The table below lists the maximum gap near the Fermi level, change in volume per atom and distance to the site's neighbours of 16 point defects in crystals that contain nitrogen, all calculated with r2SCAN in VASP 6.6.1.

```
crystal,crystal structure,defect,max. gap near the Fermi level (eV),change in volume (%),mean distance to neighbours (Å)
KNO3,R3m,"Sr-doped, cell of 35 atoms",3.30,-1.659,2.657
YN,rock salt,"S-doped, cell of 32 atoms",0.55,2.546,2.616
LuYN2,P-3m1,5.56% S,0.43,2.228,2.616
Sc3InN4,Pm-3m,6.25% C,0.81,0.589,2.291
GaN,wurtzite,"Bi-doped, cell of 36 atoms",1.12,3.679,2.286
GaInN2,R3m,"Cd-doped, cell of 28 atoms",0.49,0.117,2.199
KNa2BN2,I4/mmm,"Zn-doped, cell of 30 atoms",2.19,0.313,2.105
InAlN2,P3m1,12.5% C,0.45,1.171,2.077
MgSiN2,Pna2_1,"Sn-doped, cell of 32 atoms",4.06,3.691,2.020
Si2GeN4,Imma,"O-doped, cell of 28 atoms",2.33,1.046,2.018
ScAlN2,R-3m,"Si-doped, cell of 32 atoms",0.83,-0.953,2.002
AlN,wurtzite,25% C,2.92,4.452,1.997
SiGe5N8,I-4,12.5% O,1.16,3.330,1.946
Si3N4,P31c,"C-doped, cell of 28 atoms",3.17,1.059,1.813
Al2InN3,P3m1,"Si-doped, cell of 36 atoms",0.64,-0.441,1.805
MgCN2,P6_3/mmc,5.56% B,4.02,0.146,1.324
```

Knowing the change in volume per atom of a crystal in this table does not tell us much about its maximum gap near the Fermi level.